Volume per atom and minimum optical phonon frequency of crystals of space group R3m

This table reports the volume per atom and minimum optical phonon frequency of 9 crystals of space group R3m, calculated with rev-vdW-DF2 using VASP 6.6.1.

| crystal | volume per atom (Å³) | min. optical phonon at Γ (cm⁻¹) |
|---|---|---|
| Bi2Te2Se | 32.64 | 40.6 |
| SiPbSbAs | 33.53 | 37.5 |
| HgSnS2 | 26.25 | 20.8 |
| GaInS2 | 23.99 | 58.4 |
| NaPO3 | 14.49 | −95.5 |
| In2TeSe | 32.99 | 34.6 |
| ScInAsCl | 29.30 | 45.7 |
| BiSbTe3 | 33.71 | 43.3 |
| ZnSnS2 | 24.87 | 39.7 |

With 33.71 Å³, BiSbTe3 shows the largest volume per atom in the table, while the smallest volume per atom, 14.49 Å³, belongs to NaPO3. Within this set, the volume per atom does not follow the minimum optical phonon frequency in any obvious way. Averaged over the 3 entries that contain tellurium, the volume per atom is 33.11 Å³, whereas the remaining crystals average 25.41 Å³.

In the table of phonon frequencies, imaginary modes are listed as negative values. Their presence shows that the structure, as given, is not stable.